A table of net spin moment per atom, density, volume per atom and formation energy for crystals that contain iron

Unnamed-code calculations at the PBEsol level supplied the net spin moment per atom, density, volume per atom and formation energy of the 8 crystals that contain iron collected here.

```
crystal	net moment per atom (μB)	density (g/cm³)	volume per atom (Å³)	formation energy (eV/atom)
ThFe2 (cubic Laves)	0.969	12.019	15.83	-0.06
FeNiSi (Cmcm)	0.601	7.394	10.68	-0.36
Cs4Fe2S5 (Cm)	0.706	3.250	37.32	-0.72
Sr3Fe2CuO6 (P4/mmm)	0.496	5.761	12.83	-1.93
MnFe3 (P4/mmm)	1.790	8.586	10.76	0.04
La2VFeS6 (Fm-3m)	0.358	5.121	18.71	-1.27
FeCoNi4Pt3 (Cm)	0.926	14.146	12.19	-0.11
Fe2CoNiB2 (Fmm2)	0.735	8.130	8.54	-0.32
```

No other crystal in the table reaches the density of FeCoNi4Pt3, 14.146 g/cm³, and none falls below that of Cs4Fe2S5, 3.250 g/cm³. Sorting the table by density reveals a broad trend: crystals with a higher density mostly have a higher formation energy too. Sr3Fe2CuO6 and Cs4Fe2S5 do not fit the pattern. The density of Sr3Fe2CuO6, 5.761 g/cm³, is higher than that of Cs4Fe2S5, 3.250 g/cm³, but its formation energy is lower: −1.93 eV/atom versus −0.72 eV/atom. FeCoNi4Pt3 and MnFe3 also go against the trend: FeCoNi4Pt3 has the higher density, 14.146 g/cm³ against 8.586 g/cm³, yet its formation energy is lower than that of MnFe3, −0.11 eV/atom against 0.04 eV/atom.